# Calculated minimum direct gaps of crystals of four elements

For 17 crystals of four elements, the table gives the minimum direct gaps as calculated with PBE+D3(BJ) in VASP. The geometries come from an earlier relaxation with PBE. The column of mean atomic mass is derived from the formula and is not a result of the calculations.

\begin{tabular}{lrrr}
\hline
crystal & structure & minimum direct gap (eV) & mean atomic mass (u) \\
\hline
GaIn2BP4 & Pm & 0.206 & 54.26 \\
AlGaIn2N4 & P3m1 & 0.411 & 47.80 \\
Li3CuB4C4 & P2/m & 0.440 & 14.64 \\
AlGa2BAs4 & Pm & 0.580 & 59.62 \\
CsRbSn2Br6 & P4/mmm & 0.652 & 93.52 \\
Zn3TeSeS & Cm & 0.971 & 72.46 \\
Al2Ga2As3P & R3m & 0.979 & 56.14 \\
InGaZnO4 & R3m & 1.096 & 44.85 \\
Al5Sb2As2P & Cm & 1.159 & 55.92 \\
Ba2HgB2O6 & R-3m & 1.470 & 53.90 \\
ZnAlInO4 & R3m & 1.753 & 38.74 \\
CsRbPb2Br6 & P4/mmm & 1.776 & 111.22 \\
MgGaInO4 & R3m & 2.064 & 38.98 \\
Cs2GaAgCl6 & P-3m1 & 2.344 & 65.61 \\
CsTlBrF2 & Imm2 & 2.515 & 91.04 \\
Li3AgBrCl3 & I4mm & 3.234 & 39.37 \\
SiGeN2O & Cm & 3.284 & 28.95 \\
\hline
\end{tabular}

The mean atomic mass does not follow the minimum direct gap in any evident way in this table. For ZnAlInO4, the minimum direct gap is 1.753 eV and the mean atomic mass is 38.74 u. For CsRbPb2Br6, these are 1.776 eV and 111.22 u. The minimum direct gap is nearly the same, the mean atomic mass clearly is not.

It should be kept in mind that these calculations do not decide whether all of the crystals can be made, and that some exist only on paper.